The table below lists volume per atom and Fermi velocity for 8 crystals of the Cu3Au type, all calculated with optB88-vdW in CP2K.

| crystal | volume per atom (Å³) | mean Fermi velocity (×10⁵ m/s) |
|---|---|---|
| Rb3Sr | 78.5 | 4.60 |
| YPb3 | 30.1 | 6.11 |
| YIn3 | 25.2 | 7.50 |
| YPt3 | 17.6 | 3.99 |
| ScPt3 | 16.1 | 3.79 |
| TiZn3 | 15.2 | 3.47 |
| TaIr3 | 15.1 | 6.08 |
| NbRu3 | 15.0 | 4.83 |

Rb3Sr comes out on top for volume per atom with 78.5 Å³, while NbRu3 sits at the bottom with 15.0 Å³. There is no obvious pattern connecting Fermi velocity with volume per atom in the table.